This screening covers 16 crystals of four elements. For each crystal, the mean nearest-neighbour distance, density and formation energy were computed at the PBEsol level using GPAW 26.7.0. These calculations say nothing about whether all the crystals can be made. A few of them exist only on paper.

| crystal | structure | mean nearest-neighbour distance (Å) | density (g/cm³) | formation energy (eV/atom) |
|---|---|---|---|---|
| Mg2SiH2O5 | Imm2 | 1.474 | 2.258 | −2.27 |
| LiScSeS | P3m1 | 2.500 | 3.070 | −1.52 |
| AlBSbAs | Pmm2 | 2.283 | 4.748 | 0.18 |
| BaBiS2Br | I4mm | 2.910 | 5.193 | −1.15 |
| Y2GaInO6 | P-6m2 | 2.070 | 5.764 | −2.71 |
| ZrTiSn2O6 | P4mm | 1.995 | 5.841 | −2.42 |
| GaB2Sb2As | Imm2 | 2.205 | 5.880 | 0.17 |
| InB5Sb4As2 | P3m1 | 2.213 | 6.047 | 0.32 |
| ScZrInC | P-6m2 | 2.492 | 6.114 | −0.69 |
| Ag2TeH2O | Pm | 1.621 | 6.246 | −0.16 |
| BaSn2PbO6 | Amm2 | 2.166 | 8.116 | −1.87 |
| HfTiNb2C4 | C2/m | 2.201 | 8.642 | −0.81 |
| SrCaCdPt2 | Imm2 | 2.847 | 9.085 | −0.72 |
| HfNbPb2O6 | P4/mmm | 2.188 | 9.557 | −2.27 |
| ZrTa2IrSi4 | Pm | 2.496 | 10.297 | −0.52 |
| NiPd2RuGe2 | P-6m2 | 2.488 | 10.489 | −0.28 |

The density of NiPd2RuGe2 is the highest in this set, at 10.489 g/cm³. At the other end, Mg2SiH2O5 has a density of 2.258 g/cm³. Knowing the density of a crystal in this table does not help predict its formation energy. ZrTiSn2O6 and GaB2Sb2As have nearly the same density, at 5.841 g/cm³ and 5.880 g/cm³. Their formation energies differ clearly, at −2.42 eV/atom and 0.17 eV/atom.